Crystals of space group Immm: calculated formation energy and Drude plasma energy

The following table summarizes calculated formation energy and Drude plasma energy for 12 crystals of space group Immm. The calculations employed PBEsol as implemented in VASP.

```
crystal   formation energy (eV/atom)  Drude plasma energy (eV)
Y3AsP2                       −1.6429                      2.55
Zr2HfC3                      −0.9644                      3.26
Lu2AlSi2                     −0.7427                      4.37
ZrV2C3                       −0.5175                      4.63
ZrVB4                        −0.8355                      5.16
YScB4                        −0.7200                      5.24
Y3Se2S                       −1.9477                      5.29
La2ScS3                      −2.0874                      5.42
LaY2Se3                      −1.9019                      5.48
TiNbB4                       −0.9759                      6.64
HfTi2N3                      −1.9416                      7.15
VMo3                         −0.1010                      7.40
```

The formation energy and the Drude plasma energy do not appear to be correlated in any systematic way for these crystals. Although Zr2HfC3 and TiNbB4 have nearly the same formation energy (−0.9644 eV/atom and −0.9759 eV/atom), their Drude plasma energy differs clearly, at 3.26 eV and 6.64 eV. The highest formation energy in the table, −0.1010 eV/atom, belongs to VMo3, and the lowest, −2.0874 eV/atom, to La2ScS3.